## Work function, maximum atomic spin moment and mean nearest-neighbour distance of films with (110) faces

Calculations with PBEsol in the unnamed code provide the work function, maximum atomic spin moment and mean nearest-neighbour distance of the 14 films with (110) faces shown in the table below.

```
crystal          crystal structure                     film  work function (eV)  max. spin moment of an atom (μB)  mean nearest-neighbour distance (Å)
GdCd(110)                CsCl type                   21.0 Å                 3.5                             7.177                                3.193
Fe4CoPt5(110)               P4/mmm                    5.7 Å                 5.1                             3.140                                2.618
Ti3Au2Pt(110)                    –   7 Å, Pt at the surface                 4.1                             0.364                                2.612
Ni4Ag3Au11(110)                  –   8 Å, Ni at the surface                 4.8                             0.392                                2.573
TiVGe4(110)                   F222                    8.5 Å                 4.1                             1.213                                2.522
Mn2Ni5W3(110)                    –   9 Å, Mn at the surface                 4.4                             3.477                                2.521
Fe3Sn(110)                   Fm-3m                    6.3 Å                 4.6                             2.538                                2.520
MnCoNiPt(110)                 Pmm2                    8.5 Å                 5.0                             3.574                                2.462
FeNi(110)                   P4/mmm                   10.5 Å                 4.7                             2.911                                2.447
Al5Fe3(110)                 P4/mmm                    8.3 Å                 4.6                             1.732                                2.443
Al2CoCu(110)                     –  10 Å, Al at the surface                 4.8                             0.488                                2.440
Fe5Ni4Pt(110)               P4/mmm                    3.6 Å                 4.8                             2.915                                2.402
Fe2Co3Ni(110)                 Pmm2                    4.0 Å                 5.0                             2.750                                2.364
MnAlCo2(110)               Heusler                    4.0 Å                 4.8                             2.577                                2.345
```

Comparing the work function with the maximum atomic spin moment across the table reveals no consistent pattern. The maximum atomic spin moment is largest for GdCd(110), at 7.177 μB, and smallest for Ti3Au2Pt(110), at 0.364 μB.